I ran 13 crystals that contain barium through VASP 6.6.1 at the MS2 level. The table gives their band gaps. The structures were relaxed with PBEsol before these calculations. The mean atomic mass isn't a calculated result. It follows from the formula.

```
crystal     structure  band gap (eV)  mean atomic mass (u)
Ba2Hf2S3O3       Fmmm          1.033                 77.58
BaNiS2         P4/nmm          0.000                 65.04
Ba2TiSnO6        Amm2          2.637                 53.72
Ba2ZnMoO6       Fm-3m          2.412                 53.20
Ba2Ag2SbP       P-6m2          0.000                107.19
Ba2NbBiO6        Pmm2          1.424                 67.25
BaCd2As2        P-3m1          0.590                102.40
BaLaPbPO6       F-43m          3.015                 61.04
Ba2TaAlO6      P4/mmm          1.039                 57.86
BaSrZrHfO6   P4_2/mmc          3.703                 59.07
BaNaInP2        P-4m2          0.000                 67.42
Ba2ZrTiO6      P4/mmm          2.650                 50.97
BaSrZr2O6       Fm-3m          3.562                 50.34
```

There is a rough inverse trend. A larger band gap mostly comes with a lower mean atomic mass. Ba2Hf2S3O3 and BaNiS2 go against this. Ba2Hf2S3O3 has the larger band gap of the two (1.033 eV against 0.000 eV), but its mean atomic mass is higher: 77.58 u against 65.04 u. The 9 crystals that contain oxygen have a mean band gap of 2.386 eV. The others average 0.147 eV.